Maximum shift of a host atom and outward shift of the neighbours of point defects in crystals that contain cobalt

What follows is a table of 10 point defects in crystals that contain cobalt. The maximum shift of a host atom and outward shift of the neighbours given for each were calculated in UPET with PET-OMat-S.

| crystal | crystal structure | defect | max. shift of a host atom (Å) | mean outward shift of neighbours (Å) |
|---|---|---|---|---|
| Ti4Co7Ge6 | Im-3m | Co-on-Ti antisite, cell of 34 atoms | 0.1 | -0.044 |
| TaCo3CuW | R3m | Co-on-Ta antisite, cell of 24 atoms | 0.2 | -0.041 |
| TaCo4Mo | F-43m | Co-on-Mo antisite, cell of 24 atoms | 0.1 | -0.024 |
| Ta2CoNiSi2 | R3m | Co-on-Ni antisite, cell of 24 atoms | 0.0 | -0.015 |
| Fe3CoNi3Pt5 | P2/m | Ni vacancy (next to 1 Co, 4 Fe and 7 Pt), cell of 23 atoms | 0.0 | -0.014 |
| CoNiCu4 | R-3m | Co-on-Ni antisite, cell of 24 atoms | 0.0 | 0.004 |
| KIn9Co2 | P6/mmm | Co vacancy, cell of 23 atoms | 0.1 | 0.006 |
| Al2CoNi | P2_1 | Ni-on-Co antisite, cell of 32 atoms | 0.0 | 0.007 |
| CoPtSi2 | Pmn2_1 | Co-on-Si antisite (site 1 of 2), cell of 32 atoms | 0.2 | 0.017 |
| Co2NiSi6 | Immm | Si-on-Co antisite, cell of 36 atoms | 0.2 | 0.143 |

The largest outward shift of the neighbours in the table belongs to the Si-on-Co antisite in Co2NiSi6 (0.143 Å), the smallest to the Co-on-Ti antisite in Ti4Co7Ge6 (-0.044 Å). One looks in vain here for a clear link between the outward shift of the neighbours and the maximum shift of a host atom. The 3 crystals that contain silicon have a mean outward shift of the neighbours of 0.048 Å, the others one of -0.015 Å.